### Point defects in crystals that contain indium: gap between filled and empty levels and defect formation energy

For this report, 9 point defects in crystals that contain indium were studied. Their gap between filled and empty levels and defect formation energy, as calculated with PBEsol in VASP, are shown in the table.

| crystal | crystal structure | defect | gap between filled and empty levels (eV) | defect formation energy (eV) |
|---|---|---|---|---|
| In4AsP3 | R3m | As-on-In antisite (site 2 of 4), +1% biaxial strain in the (0001) plane, cell of 32 atoms | 0.00 | 1.7 |
| GaInN2 | P3m1 | In-on-Ga antisite, cell of 36 atoms | 0.29 | 0.9 |
| In3AsP2 | Imm2 | As-on-P antisite, cell of 30 atoms | 0.20 | 0.0 |
| AlGaInSb3 | Imm2 | Ga-on-In antisite, cell of 30 atoms | 0.18 | -0.1 |
| Al3In2P5 | R3m | P vacancy (site 4 of 5), cell of 29 atoms | 0.00 | 2.2 |
| YSc3In2N6 | Amm2 | N vacancy (next to 2 In, 3 Sc and 1 Y), cell of 23 atoms | 0.00 | 2.3 |
| GaIn3O6 | R3 | Ga-on-In antisite (site 1 of 3), cell of 40 atoms | 1.29 | -0.4 |
| Sc4InN5 | C2/m | Sc vacancy (site 2 of 2), cell of 29 atoms | 0.00 | 9.4 |
| Al5InN6 | P3m1 | Al-on-In antisite, cell of 48 atoms | 2.05 | -3.8 |

As a rough trend, the gap between filled and empty levels is smaller for crystals whose defect formation energy is higher. An exception is the In-on-Ga antisite in GaInN2: its defect formation energy is higher than that of the Ga-on-In antisite in AlGaInSb3 (0.9 eV against -0.1 eV), yet its gap between filled and empty levels is larger (0.29 eV against 0.18 eV).

All defects considered here are neutral. Their energies refer to atoms exchanged with the pure elements.